## Values of volume per atom and density for crystals of two elements

Below are 11 crystals of two elements with their volume per atom and density. The values come from calculations with PBEsol+SOC, run in the unnamed plane-wave code. The mean atomic mass is fixed by the formula. It is not an output of the calculations.

```
crystal,volume per atom (Å³),density (g/cm³),mean atomic mass (u)
Bi2Se3 (R-3m),28.38,7.664,130.97
SnTe (rock salt),31.09,6.579,123.16
YTe (rock salt),28.09,6.398,108.25
TaN (WC type),10.78,15.021,97.48
RbBr (rock salt),40.17,3.418,82.69
GeSe (rock salt),21.45,5.868,75.80
ZnS (wurtzite),19.22,4.208,48.72
LiBr (rock salt),19.82,3.638,43.42
ZnO (wurtzite),11.78,5.737,40.69
Li2Se (antifluorite),17.51,2.936,30.95
AlN (wurtzite),10.46,3.253,20.49
```

The volume per atom ranges from 10.46 Å³ for AlN to 40.17 Å³ for RbBr. A higher mean atomic mass goes with a larger volume per atom in most cases here. Not every pair fits. For TaN the mean atomic mass is 97.48 u, for LiBr it is 43.42 u, so TaN has the higher mean atomic mass. Its volume per atom, 10.78 Å³, is still smaller than that of LiBr, 19.82 Å³. Bi2Se3 and RbBr likewise do not follow the tendency. With 130.97 u, the mean atomic mass of Bi2Se3 is higher than the 82.69 u of RbBr. Its volume per atom of 28.38 Å³ is nonetheless smaller than 40.17 Å³.